Listed here are 17 crystals of space group R3 with their volume per atom and density of states near the Fermi level. The values were calculated with r2SCAN, using VASP.

| crystal | volume per atom (Å³) | DOS within 0.2 eV of the Fermi level (states/eV per atom) |
|---|---|---|
| Si7Ge | 18.4 | 0.055 |
| V2MnRuO6 | 10.1 | 0.466 |
| Al3Pd4Ge | 14.6 | 0.198 |
| V2IrRuO6 | 10.3 | 0.502 |
| LaSc2TiO6 | 12.6 | 0.599 |
| Ir3RuSi3Ge | 13.5 | 0.537 |
| MgBe4Au3 | 13.1 | 0.179 |
| Mn2FeNiO6 | 9.6 | 0.231 |
| TiW | 16.3 | 0.756 |
| Ta3Nb3AlPt | 17.3 | 1.194 |
| Co3NiSi4 | 10.6 | 0.376 |
| InAu4Ge | 19.2 | 0.340 |
| Al3Pd4Pb | 16.0 | 0.198 |
| CoNi3Si4 | 10.9 | 0.235 |
| Al3Pd4Si | 14.2 | 0.195 |
| WMo | 16.1 | 0.423 |
| Al3Pd4Sn | 15.4 | 0.193 |

Sorting the crystals by density of states near the Fermi level leaves the volume per atom without any clear pattern. Averaged over the 4 crystals that contain palladium, the density of states near the Fermi level is 0.196 states/eV per atom. The remaining crystals average 0.453 states/eV per atom. For Al3Pd4Si 0.195 states/eV per atom, Al3Pd4Ge 0.198 states/eV per atom, Al3Pd4Sn 0.193 states/eV per atom, Al3Pd4Pb 0.198 states/eV per atom, where one element moves down its group, the density of states near the Fermi level shows no consistent trend.